This table gives calculated values, not measured ones: the density, longitudinal speed of sound, volume per atom and formation energy of 10 crystals that contain arsenic, obtained with PET-OMAD-S in UPET 0.3.1.

| crystal | structure | density (g/cm³) | longitudinal speed of sound (km/s) | volume per atom (Å³) | formation energy (eV/atom) |
|---|---|---|---|---|---|
| HfNb2MoAs4 | Pmm2 | 9.15 | 5.5 | 17.2 | -0.6971 |
| Al2AsN | P-4m2 | 3.78 | 7.0 | 15.7 | -0.6130 |
| Ga3AsP2 | Imm2 | 4.58 | 5.3 | 20.9 | -0.3699 |
| GaIn4As5 | I-4m2 | 5.53 | 4.0 | 27.1 | -0.2085 |
| Al2In2BiAs3 | Amm2 | 5.41 | 3.9 | 27.5 | -0.1678 |
| Al2In2Sb3As | R3m | 4.98 | 3.9 | 30.1 | -0.1265 |
| Al2SbAs | P-6m2 | 5.08 | 4.5 | 20.5 | -0.1012 |
| Si3As4 | P-43m | 4.31 | 5.2 | 21.1 | -0.0170 |
| AlB4SbAs4 | Cm | 5.08 | 6.3 | 16.1 | 0.0778 |
| B4SbAs3 | P-43m | 5.53 | 6.7 | 14.6 | 0.1181 |

Crystals with a larger volume per atom mostly have a lower longitudinal speed of sound. The tendency does not hold between Al2AsN and B4SbAs3: the volume per atom is 15.7 Å³ for Al2AsN and 14.6 Å³ for B4SbAs3, but the longitudinal speed of sound is 7.0 km/s for Al2AsN and 6.7 km/s for B4SbAs3, so Al2AsN has the higher longitudinal speed of sound.